Crystals that contain molybdenum: formation energy, shear modulus and Poisson's ratio

Using CP2K 2026.2 with PBEsol, we calculated the formation energy, shear modulus and Poisson's ratio for 13 crystals that contain molybdenum. The table shows what came out.

```
crystal,formation energy (eV/atom),shear modulus (GPa),Poisson's ratio
CsMo2BiO8 (P-3m1),-1.899,9.4,0.326
WMoPb2O8 (I-4),-1.943,26.0,0.339
Cd3Mo (Cu3Au type),0.358,50.8,0.312
WMoN2 (P3m1),-0.342,78.8,0.380
SrMoO3 (cubic perovskite),-2.510,85.0,0.313
AlRu2Mo (Heusler),-0.272,95.6,0.340
BaMoO3 (cubic perovskite),-2.504,97.6,0.284
MoSiC2 (P3m1),0.296,103.5,0.300
NbMo2 (CdI2 type),-0.088,103.9,0.316
WMo (Cmmm),0.003,143.5,0.295
WMo (CsCl type),-0.006,145.0,0.294
MoB2 (P6/mmm),-0.341,170.1,0.274
TiMo2N3 (P-6m2),-1.055,213.6,0.244
```

Crystals with a higher Poisson's ratio mostly have a lower shear modulus. The tendency does not hold everywhere. Compare WMoN2 and CsMo2BiO8: the Poisson's ratio is 0.380 for WMoN2 and 0.326 for CsMo2BiO8, while the shear modulus is 78.8 GPa for WMoN2 and 9.4 GPa for CsMo2BiO8, so the shear modulus of WMoN2 is higher. AlRu2Mo and Cd3Mo are another exception: AlRu2Mo has the higher Poisson's ratio (0.340 against 0.312), yet its shear modulus is higher, at 95.6 GPa compared with 50.8 GPa.